## Crystals of four elements: bulk modulus and density

This section collects bulk modulus and density for 9 crystals of four elements. The values are results of SevenNet-0 calculations carried out with SevenNet.

```
crystal     structure  bulk modulus (GPa)  density (g/cm³)
MgZn3Cd2O6         C2              114.54            5.420
Ba3InCdSb4         Cm               24.56            5.658
Al3CoNiRu        P4mm              201.56            6.652
Nb2IrRuO8        Cmmm              209.72            7.233
Mn2NiCuSb2      P-4m2               89.37            7.247
Ta2IrRuO8        Cmmm              225.51            9.439
ZrHf2CN           R3m              178.98           10.516
Hf2TiC2O       I4/mmm              232.31           10.620
Hf2VWC4          C2/m              284.28           11.986
```

The density ranges from 5.420 g/cm³ for MgZn3Cd2O6 to 11.986 g/cm³ for Hf2VWC4. When the crystals are compared pairwise, the one with the higher bulk modulus mostly has the higher density too.

Against this trend, Al3CoNiRu has a higher bulk modulus than Mn2NiCuSb2 (201.56 GPa versus 89.37 GPa), and still the density of Al3CoNiRu is lower: 6.652 g/cm³ against 7.247 g/cm³. Averaged over the 3 crystals that contain hafnium, the density is 11.041 g/cm³. For the remaining crystals the average is 6.941 g/cm³.